## Crystals of space group C2/m: volume per atom, maximum zone-centre phonon frequency without LO shift, minimum optical phonon frequency and band gap

Consider 8 crystals of space group C2/m. For each of them, volume per atom, maximum zone-centre phonon frequency without LO shift, minimum optical phonon frequency and band gap were calculated with r2SCAN+D3(BJ), using the unnamed code, and the results are collected in the table.

\begin{tabular}{lrrrr}
\hline
crystal & volume per atom (Å³) & max. phonon at Γ, no LO shift (cm⁻¹) & min. optical phonon at Γ (cm⁻¹) & band gap (eV) \\
\hline
As2Se3 & 24.0 & 252 & 44.8 & 0.776 \\
GaSe & 24.7 & 313 & 52.4 & 1.744 \\
PaBr3O & 29.1 & 579 & 24.9 & 2.069 \\
SbBr3O & 25.2 & 766 & -49.0 & 0.160 \\
NbBr3O & 24.7 & 790 & 30.1 & 1.608 \\
MgSb2O6 & 12.2 & 822 & -54.3 & 2.139 \\
TaBr3O & 24.7 & 826 & 29.2 & 2.116 \\
Si3GeO8 & 8.1 & 940 & 213.0 & 4.999 \\
\hline
\end{tabular}

Reading down the column, Si3GeO8 has the largest band gap, 4.999 eV, and SbBr3O the smallest, 0.160 eV. As a rule, though not without exceptions, a larger band gap goes together with a higher maximum zone-centre phonon frequency without LO shift in this table. GaSe runs against this trend. Its band gap is larger than that of SbBr3O (1.744 eV against 0.160 eV), yet its maximum zone-centre phonon frequency without LO shift is lower (313 cm⁻¹ against 766 cm⁻¹).

Negative entries in the table of phonon frequencies should be read as imaginary frequencies. Their presence shows that the structure is not stable in the form given.